The following table gives calculated minimum direct gaps for 17 crystals that contain magnesium. The calculations used PBE as implemented in FLEUR MaX-R8.1. A relaxation with LDA preceded these calculations and supplied the crystal structures. The mean atomic mass is given by the composition alone and requires no calculation of the crystal.

| crystal | structure | minimum direct gap (eV) | mean atomic mass (u) |
|---|---|---|---|
| MgO2 | Pa-3 | 4.331 | 19 |
| MgO | zinc blende | 3.800 | 20 |
| MgCd3O4 | P3m1 | 0.184 | 53 |
| Mg4ZnO5 | Immm | 3.884 | 24 |
| MgO | P4_2/mnm | 3.666 | 20 |
| MgZn3O4 | P3m1 | 1.297 | 36 |
| Mg4CdO5 | Immm | 3.087 | 29 |
| CaMg4O5 | Immm | 4.529 | 22 |
| Mg2SiGeO6 | R3 | 5.168 | 25 |
| Mg2Zn3O5 | Cm | 1.696 | 32 |
| MgS | P6_3mc | 3.624 | 28 |
| Mg3ZnO4 | P4/mmm | 3.925 | 25 |
| MgO | P6_3/mmc | 3.588 | 20 |
| MgTiO3 | P4mm | 3.250 | 24 |
| MgHgSe2 | P3m1 | 0.390 | 96 |
| MgZnO2 | Cmmm | 2.173 | 30 |
| KMgSb | P4/nmm | 1.363 | 62 |

In most pairs of crystals, the one whose mean atomic mass is higher has the smaller minimum direct gap. Take Mg2SiGeO6 and MgO (P4_2/mnm). The mean atomic mass of Mg2SiGeO6 is higher, 25 u against 20 u, but its minimum direct gap, 5.168 eV, is larger than that of MgO (P4_2/mnm), 3.666 eV. The tendency is also broken by Mg3ZnO4 and MgO (P6_3/mmc), since the higher mean atomic mass belongs to Mg3ZnO4 (25 u, against 20 u for MgO (P6_3/mmc)) while Mg3ZnO4 has the larger minimum direct gap (3.925 eV, against 3.588 eV). Mg2SiGeO6 shows the largest minimum direct gap in the table (5.168 eV), while MgCd3O4 shows the smallest minimum direct gap (0.184 eV).